# Calculated volume per atom and density for crystals of space group P4/mmm

For 15 crystals of space group P4/mmm, volume per atom and density were calculated with PBEsol using VASP and are tabulated below. The formula alone gives the mean atomic mass. It is not a calculated result.

| crystal | volume per atom (Å³) | density (g/cm³) | mean atomic mass (u) |
|---|---|---|---|
| CaSiH6 | 7.0 | 2.2 | 9.28 |
| BN | 9.3 | 2.2 | 12.41 |
| O | 10.5 | 2.5 | 16.00 |
| MoSnO5 | 9.2 | 7.6 | 42.09 |
| BaTiO3 | 16.2 | 4.8 | 46.64 |
| ZrB | 16.6 | 5.1 | 51.02 |
| InGeCl5 | 21.1 | 4.1 | 52.10 |
| TlAsF4 | 14.8 | 6.6 | 59.22 |
| MgCd | 20.6 | 5.5 | 68.36 |
| Al3Au | 16.2 | 7.1 | 69.48 |
| TiRh | 14.4 | 8.7 | 75.39 |
| BeI2 | 34.2 | 4.3 | 87.60 |
| CaPdI4 | 40.6 | 4.5 | 109.02 |
| ZnPt | 14.0 | 15.4 | 130.23 |
| CuAu | 14.2 | 15.3 | 130.26 |

Crystals with a higher density mostly have a higher mean atomic mass. The trend does not hold for MoSnO5 and BeI2. MoSnO5 has the higher density, 7.6 g/cm³ against 4.3 g/cm³, but its mean atomic mass is lower, 42.09 u against 87.60 u. Despite heavier atoms, BeI2 is less dense than MoSnO5. Each atom of BeI2 takes up 34.2 Å³, each of MoSnO5 9.2 Å³, and this explains the difference.